Calculations with PET-OMat-S in UPET provided the bulk modulus, shear modulus and minimum optical phonon frequency of the 14 crystals of space group Amm2 collected in the following table.

```
crystal     bulk modulus (GPa)  shear modulus (GPa)  min. optical phonon at Γ (cm⁻¹)
Nb2VCN2                    304                202.8                            231.3
MnCoB2                     246                130.0                            226.2
TiTaAl4                    119                 70.0                            161.1
Zr3TiN2                    173                105.5                            151.4
Ta2WMoC4                   315                186.8                            143.2
Ti2AlCo2Ir                 175                 71.8                            136.3
Co4NiPd3                   175                 72.3                             84.2
Gd2SiGe                     64                 38.7                             82.5
Co3Cu3Sb2                  123                 47.4                             78.9
Ni2CuAg                    146                 40.8                             73.9
Hf2MnAl2Mo                 138                 66.1                             73.1
Fe3Ni5Pt8                  195                103.9                             56.7
La2Ga4NiPd                  80                 32.3                             52.9
In8As5P3                    52                 27.8                             46.0
```

The table shows a tendency for the minimum optical phonon frequency to increase along with the shear modulus, such that crystals with a higher shear modulus mostly have a higher minimum optical phonon frequency. A counterexample is provided by Fe3Ni5Pt8 and Gd2SiGe. With a shear modulus of 103.9 GPa, Fe3Ni5Pt8 exceeds the 38.7 GPa of Gd2SiGe in this respect, yet its minimum optical phonon frequency is lower: 56.7 cm⁻¹, as opposed to 82.5 cm⁻¹ for Gd2SiGe. Another exception concerns Ta2WMoC4, whose shear modulus of 186.8 GPa is higher than the 70.0 GPa of TiTaAl4, while its minimum optical phonon frequency of 143.2 cm⁻¹ is nonetheless lower than the 161.1 cm⁻¹ of TiTaAl4. The values of the minimum optical phonon frequency span the interval between 46.0 cm⁻¹, found for In8As5P3, and 231.3 cm⁻¹, found for Nb2VCN2. The crystals Zr3TiN2 and Fe3Ni5Pt8 are almost equal in shear modulus (105.5 GPa and 103.9 GPa) but distinctly different in minimum optical phonon frequency (151.4 cm⁻¹ and 56.7 cm⁻¹).